Density of states near the Fermi level and mean nearest-neighbour distance of sheets that contain nitrogen

The density of states near the Fermi level and mean nearest-neighbour distance given here for 7 sheets that contain nitrogen came from LDA calculations run in SIESTA.

\begin{tabular}{lrrr}
\hline
crystal & form & DOS within 0.2 eV of the Fermi level (states/eV per atom) & mean nearest-neighbour distance (Å) \\
\hline
WIN & single layer & 0.6 & 2.30 \\
Bi3N4 & turned 180°, N over Bi & 0.5 & 2.34 \\
WBrN & single layer & 0.5 & 2.22 \\
WNCl & single layer & 0.4 & 2.17 \\
NbWI2N2 & 2 layers & 0.4 & 2.30 \\
NbWN2Cl2 & single layer & 0.3 & 2.16 \\
MoBiN3 & single layer & 0.1 & 1.96 \\
\hline
\end{tabular}

In most pairs of crystals, the one with the larger mean nearest-neighbour distance also had the higher density of states near the Fermi level. An example that did not follow was Bi3N4 against WIN. The mean nearest-neighbour distance was 2.34 Å for Bi3N4 and 2.30 Å for WIN, yet the density of states near the Fermi level of Bi3N4 (0.5 states/eV per atom) was lower than that of WIN (0.6 states/eV per atom). Bi3N4 came out with the largest mean nearest-neighbour distance (2.34 Å), while MoBiN3 had the smallest (1.96 Å).